# Calculated effective hole mass and band gap for crystals that contain nitrogen

This table holds calculated effective hole mass and band gap for 9 crystals that contain nitrogen. The method was LDA, run in CP2K 2026.2.

| crystal | structure | hole mass (mₑ) | band gap (eV) |
|---|---|---|---|
| Sc4N3F3 | C2 | 2.3 | 1.8 |
| KYMgN2 | P-4m2 | 2.1 | 1.1 |
| Mg2SiSnN4 | I-4 | 1.1 | 2.6 |
| YScGa2N4 | R-3m | 0.7 | 1.2 |
| GaAlN2 | C2/m | 0.6 | 1.7 |
| B4PN3 | Pmm2 | 0.4 | 0.4 |
| Y2ScAlN4 | Pmm2 | 0.4 | 0.6 |
| ScAlGaN3 | I4mm | 0.3 | 0.6 |
| GaB5P3N3 | Amm2 | 0.1 | 0.4 |

Compare the effective hole mass with the band gap. In most cases the crystal whose effective hole mass is larger also has the larger band gap. Compare KYMgN2 and GaAlN2. KYMgN2 has the larger effective hole mass, 2.1 mₑ against 0.6 mₑ. But its band gap, 1.1 eV, is smaller than the 1.7 eV of GaAlN2.